**Table of volume per atom and density for crystals of space group Cm**

For 10 crystals of space group Cm I have put together the volume per atom and density below. None of these numbers are measured. They come from HSE06 calculations run in the unnamed code. The mean atomic mass is not a result of the calculations. It follows directly from the formula.

```
crystal	volume per atom (Å³)	density (g/cm³)	mean atomic mass (u)
CdAu2PbTeS3	27.00	7.206	117.17
Pb4Se5S3	28.39	6.432	109.99
SrCaLiPt	30.66	4.465	82.43
Zr4Si3Ge5	17.48	6.429	67.69
Zn3CdHg2O6	13.00	8.577	67.14
Zn3Be3TeSe5	20.97	4.920	62.14
La3YO6	15.64	6.389	60.16
Ga2AsN	16.23	5.842	57.09
Cu2GeS3	18.76	4.364	49.32
ZnGaCuS3	19.33	4.220	49.14
```

The density and the mean atomic mass mostly move together in this table, with a higher density usually meaning a higher mean atomic mass. An example that does not fit is La3YO6, whose density of 6.389 g/cm³ is higher than the 4.465 g/cm³ of SrCaLiPt, while its mean atomic mass, at 60.16 u, is lower than the 82.43 u of SrCaLiPt. You might expect the crystal with heavier atoms to be denser, but SrCaLiPt is the less dense one. Its atoms occupy 30.66 Å³ each, compared with 15.64 Å³ in La3YO6. As density is mean atomic mass divided by volume per atom, the larger volume is what tips the balance. With a density of 6.432 g/cm³, Pb4Se5S3 is very close to La3YO6 at 6.389 g/cm³. Even so, the mean atomic mass of Pb4Se5S3 is 109.99 u, clearly apart from the 60.16 u of La3YO6. The density is highest for Zn3CdHg2O6 (8.577 g/cm³) and lowest for ZnGaCuS3 (4.220 g/cm³).

Whether all of these crystals can be made is not something these calculations show. Some of them exist only on paper.